None of the numbers in this table were measured. They are the density, maximum zone-centre phonon frequency without LO shift and mean nearest-neighbour distance of 19 crystals of three elements, computed with PBEsol in VASP 6.6.1.

```
crystal	structure	density (g/cm³)	max. phonon at Γ, no LO shift (cm⁻¹)	mean nearest-neighbour distance (Å)
CdPbTe2	P3m1	6.04	143.00	2.88
HfGaAu2	Heusler	15.25	121.09	2.83
Cd3HgTe4	P-4m2	6.34	155.01	2.81
NaAlGe	half-Heusler	3.24	268.95	2.73
MnInBr3	R3m	4.70	164.38	2.71
Cd2TeSe	Pmn2_1	5.76	181.80	2.68
TlAgSe2	I-42d	6.87	177.73	2.62
NbAl2Ru3	P-3m1	8.91	332.09	2.60
In5As4P	I-4	5.43	301.51	2.59
Cu2AgRu	P3m1	10.45	245.84	2.57
FeNi2Sb	Heusler	9.43	200.11	2.56
In2SeS2	Imm2	4.66	292.71	2.51
Zn3TeSe2	I-4m2	5.51	218.37	2.48
Mn2ReSi	Heusler	11.60	324.72	2.47
HfTiS4	P2_1/m	5.42	357.12	2.47
Na3BiO4	Cmmm	5.43	554.21	2.22
ScInN2	P-6m2	5.59	539.30	2.15
InCu3O2	P2	6.19	658.18	1.91
ZnSiN2	R3m	4.82	999.04	1.78
```

The maximum zone-centre phonon frequency without LO shift ranges from 121.09 cm⁻¹ for HfGaAu2 up to 999.04 cm⁻¹ for ZnSiN2. The mean nearest-neighbour distance and the maximum zone-centre phonon frequency without LO shift are broadly linked in an inverse way, in that crystals with a larger mean nearest-neighbour distance mostly show a lower maximum zone-centre phonon frequency without LO shift.

One exception is NbAl2Ru3. Its mean nearest-neighbour distance of 2.60 Å is larger than the 2.48 Å of Zn3TeSe2, but its maximum zone-centre phonon frequency without LO shift, at 332.09 cm⁻¹, is higher than that of Zn3TeSe2, at 218.37 cm⁻¹. On average, the maximum zone-centre phonon frequency without LO shift is 159.94 cm⁻¹ for the 3 crystals that contain cadmium and 359.71 cm⁻¹ for the remaining ones.